This entry collects the densities of states near the Fermi level of 8 crystals that contain indium. The values are results of TPSS calculations performed with VASP 6.6.1. Structural relaxation preceded these calculations and was carried out with r2SCAN. The column of mean atomic mass is derived from the chemical formulae rather than from the calculations.

| crystal | structure | DOS within 0.2 eV of the Fermi level (states/eV per atom) | mean atomic mass (u) |
|---|---|---|---|
| InCu4Sn | F-43m | 0.236 | 81.29 |
| InAuPd2 | P4/mmm | 0.193 | 131.16 |
| InCu2Au | P4/mmm | 0.276 | 109.72 |
| InCu4Bi | P-6m2 | 0.315 | 96.33 |
| InAu2 | P6_3/mmc | 0.255 | 169.59 |
| In2Co3Bi2 | C2/m | 0.712 | 117.77 |
| InCu2Ag | Pm | 0.321 | 87.45 |
| InPd | P-3m1 | 0.418 | 110.62 |

Comparison of the mean atomic mass with the density of states near the Fermi level reveals no consistent tendency in either direction. Of the crystals listed, 3 contain gold. Their mean density of states near the Fermi level is 0.241 states/eV per atom, compared with 0.400 states/eV per atom for the others. The values of density of states near the Fermi level lie between 0.193 states/eV per atom, found for InAuPd2, and 0.712 states/eV per atom, found for In2Co3Bi2.